Results for point defects in crystals that contain nickel: maximum atomic spin moment and density of states near the Fermi level

The table below lists the maximum atomic spin moment and density of states near the Fermi level of 6 point defects in crystals that contain nickel, which we calculate with PBEsol in VASP 6.6.1.

```
crystal  crystal structure                            defect  max. spin moment of an atom (μB)  DOS within 0.4 eV of the Fermi level (states/eV per atom)
Ni8CO               P4/mmm       O vacancy, cell of 39 atoms                             0.659                                                      1.313
CoNiSi        half-Heusler        Bi-doped, cell of 24 atoms                             1.247                                                      1.288
CoNi3           Cu3Au type  H interstitial, cell of 33 atoms                             1.677                                                      1.354
FeNi4Pt               P3m1                            25% Li                             2.516                                                      0.932
InFeNi6             P4/mmm                          8.33% Co                             2.754                                                      0.920
MnNi3           Cu3Au type        Ga-doped, cell of 32 atoms                             3.088                                                      1.018
```

Crystals with a higher density of states near the Fermi level tend to have a smaller maximum atomic spin moment, though the relation is not strict. An exception is the H interstitial in CoNi3: its density of states near the Fermi level of 1.354 states/eV per atom is higher than that of the O vacancy in Ni8CO (1.313 states/eV per atom), while its maximum atomic spin moment of 1.677 μB is larger than that of the O vacancy in Ni8CO (0.659 μB). Ga-doped MnNi3 has the largest maximum atomic spin moment in the table, 3.088 μB, and the O vacancy in Ni8CO has the smallest, 0.659 μB.